Calculated density and volume per atom of crystals of space group P4mm

Each row of the table is one of 12 crystals of space group P4mm, with its density and volume per atom as obtained from PET-OMAD-S calculations in UPET 0.3.1.

```
crystal      density (g/cm³)  volume per atom (Å³)
CuPt                    16.3                13.203
InAg                     9.2                20.074
Ti2Al3RhRu4              8.4                13.545
ScGa2InN4                6.8                10.794
InAg2SbO5                6.8                14.474
GaInSbAs                 6.3                25.126
Ba3ZrTi2O9               6.2                13.308
Cu3S2                    5.8                14.517
Rb2Cu2TeSe               5.3                26.130
Na2Cu2TeSe               5.2                20.298
BaSn2AsP                 4.8                33.286
K2Cu2TeSe                4.7                24.179
```

Of the crystals in the table, BaSn2AsP has the largest volume per atom, at 33.286 Å³, and ScGa2InN4 has the smallest, at 10.794 Å³. As a general tendency, the volume per atom and the density move in opposite directions: crystals whose volume per atom is larger usually have a lower density.

One exception is InAg compared with Ba3ZrTi2O9: its volume per atom is larger, 20.074 Å³ against 13.308 Å³, but its density of 9.2 g/cm³ is higher than the 6.2 g/cm³ of Ba3ZrTi2O9. Although InAg has the larger volume per atom, it is the denser of the two, because its atoms are heavier on average: 111 u against 50 u for Ba3ZrTi2O9. Density is the mean atomic mass divided by the volume per atom, so this difference in mass accounts for the result. Another case that does not follow the tendency is GaInSbAs compared with Cu3S2. With 25.126 Å³, GaInSbAs has the larger volume per atom of the two, against 14.517 Å³ for Cu3S2, but its density of 6.3 g/cm³ is higher than the 5.8 g/cm³ found for Cu3S2. The atoms of GaInSbAs take up more room than those of Cu3S2, yet GaInSbAs is denser. The reason is the mean atomic mass, which is 95 u for GaInSbAs and 51 u for Cu3S2. Since density is this mass divided by the volume per atom, the heavier atoms outweigh the larger volume. A similar volume per atom does not mean a similar density here. The volume per atom is 13.203 Å³ for CuPt and 13.308 Å³ for Ba3ZrTi2O9, while the density is 16.3 g/cm³ and 6.2 g/cm³. A steady rise in the volume per atom is seen in the series Na2Cu2TeSe 20.298 Å³, K2Cu2TeSe 24.179 Å³, Rb2Cu2TeSe 26.130 Å³, where one element is replaced by the next one down its group.